Density and volume per atom, computed for crystals that contain copper

Below you'll find the density and volume per atom of 10 crystals that contain copper. Everything was calculated in the unnamed plane-wave code at the HSE06 level. The mean atomic mass follows directly from the chemical formula, so no calculation was needed for it.

```
crystal             mean atomic mass (u)  density (g/cm³)  volume per atom (Å³)
AlCuO2 (P6_3/mmc)                     31             5.11                  10.0
NiCu2 (Cmcm)                          62             9.02                  11.4
NiCu3 (I4/mmm)                        62             8.99                  11.5
Cu2Ag (I4/mmm)                        78             9.30                  14.0
CuPt2 (I4/mmm)                       151            17.76                  14.1
CuAu2 (I4/mmm)                       152            16.07                  15.8
SrCuSeF (P4/nmm)                      62             5.62                  18.4
CaCuP (P6_3/mmc)                      45             4.01                  18.6
Cu2GeTe3 (Imm2)                       97             5.95                  27.1
CdCu2GeTe4 (I-42m)                   103             5.91                  28.9
```

Roughly speaking, crystals with a higher density tend to have a higher mean atomic mass too. One exception is NiCu2 against CdCu2GeTe4: NiCu2 has the higher density (9.02 g/cm³ versus 5.91 g/cm³), but its mean atomic mass is lower, 62 u versus 103 u.

The volume per atom is 28.9 Å³ for CdCu2GeTe4 and 11.4 Å³ for NiCu2. Since density is mean atomic mass divided by volume per atom, the larger volume makes CdCu2GeTe4 less dense, heavier atoms and all. CuPt2 has the highest density here, 17.76 g/cm³. At the other end is CaCuP, with 4.01 g/cm³.